The following table covers 12 crystals of three elements. It shows their calculated band gaps, obtained with HSE06@PBE in GPAW 26.7.0. The atomic positions and cell shapes had already been relaxed with PBEsol. The present calculations start from those structures. The mean atomic mass follows from the formula alone. No calculation of the crystal is needed for it.

| crystal | structure | band gap (eV) | mean atomic mass (u) |
|---|---|---|---|
| Al2InSb3 | Cm | 1.3 | 89 |
| Cd2SeS | Cm | 1.7 | 84 |
| Cd3HgS4 | Pm | 1.7 | 83 |
| Cs2PdCl6 | Fm-3m | 2.7 | 65 |
| ZrSnS4 | I-4 | 2.5 | 56 |
| Rb2ClF | P4/mmm | 6.6 | 56 |
| LuNbO4 | P-4m2 | 3.9 | 55 |
| La4Zr3O12 | R-3 | 5.9 | 54 |
| NaSbN2 | R-3m | 2.7 | 43 |
| KNbO3 | R-3 | 6.0 | 36 |
| B3SbO6 | C2 | 5.2 | 25 |
| Ca3PH3 | Pm-3m | 3.4 | 22 |

On the whole, a larger band gap goes with a lower mean atomic mass in this table. A few crystals may not follow this. Not every pair fits. Compare Rb2ClF (band gap 6.6 eV, mean atomic mass 56 u) with Ca3PH3 (band gap 3.4 eV, mean atomic mass 22 u). The band gap is larger for Rb2ClF, and yet the mean atomic mass is higher. It helps to look at a subset. Among the crystals, 4 contain oxygen. Their mean band gap is 5.2 eV, against 2.8 eV for the remaining ones.